Crystals of space group Pm-3m: calculated elastic constant C11 and density

In this example we computed the elastic constant C11 and density of 12 crystals of space group Pm-3m. Every calculation used MACE-MPA-0 and was run in MACE.

\begin{tabular}{lrr}
\hline
crystal & C11 (GPa) & density (g/cm³) \\
\hline
Ca3SnO & 105.73 & 3.7 \\
Sc3InN4 & 361.51 & 5.4 \\
Ti3AlSi & 261.70 & 3.5 \\
La3MgO & 83.19 & 5.7 \\
YB6 & 369.29 & 3.7 \\
Eu3CoO4 & 204.52 & 8.0 \\
La3InC & 89.79 & 6.5 \\
Hf3VN4 & 474.48 & 12.0 \\
In4CN3 & 298.81 & 8.2 \\
Sn4Se3S & 112.66 & 5.7 \\
V3InN4 & 310.62 & 6.6 \\
PrB6 & 402.30 & 4.7 \\
\hline
\end{tabular}

Of all the crystals, Hf3VN4 had the highest density (12.0 g/cm³), while Ti3AlSi had the lowest (3.5 g/cm³). In this set of crystals, the elastic constant C11 told us little about the density. We saw no clear pattern between them. The mean density was 8.1 g/cm³ for the 4 crystals that contain nitrogen and 5.2 g/cm³ for all the others.